## Density of states near the Fermi level and Fermi velocity in crystals with the fcc structure, computed values

We ran PBEsol calculations in FLEUR MaX-R8.1 for 11 crystals with the fcc structure. The table shows the resulting density of states near the Fermi level and Fermi velocity. The structures used here come from an earlier relaxation with LDA, which is another method.

```
crystal  DOS within 0.2 eV of the Fermi level (states/eV per atom)  mean Fermi velocity (×10⁵ m/s)
Ni                                                            1.57                             3.0
Pd                                                            2.05                             3.1
Co                                                            1.10                             3.9
Fe                                                            1.55                             3.9
Pt                                                            1.70                             4.5
Rh                                                            1.22                             6.4
Ru                                                            1.02                             7.1
Ir                                                            0.88                             8.2
Cu                                                            0.29                            11.0
Ag                                                            0.26                            14.4
Si                                                            0.41                            18.6
```

Crystals with a higher Fermi velocity tend to have a lower density of states near the Fermi level. The trend is not strict. For Pt the Fermi velocity is 4.5 ×10⁵ m/s, for Co it is 3.9 ×10⁵ m/s. So Pt has the higher Fermi velocity. But the density of states near the Fermi level of Pt (1.70 states/eV per atom) is higher than that of Co (1.10 states/eV per atom). Of all crystals in the table, Si has the highest Fermi velocity (18.6 ×10⁵ m/s). Ni has the lowest Fermi velocity (3.0 ×10⁵ m/s).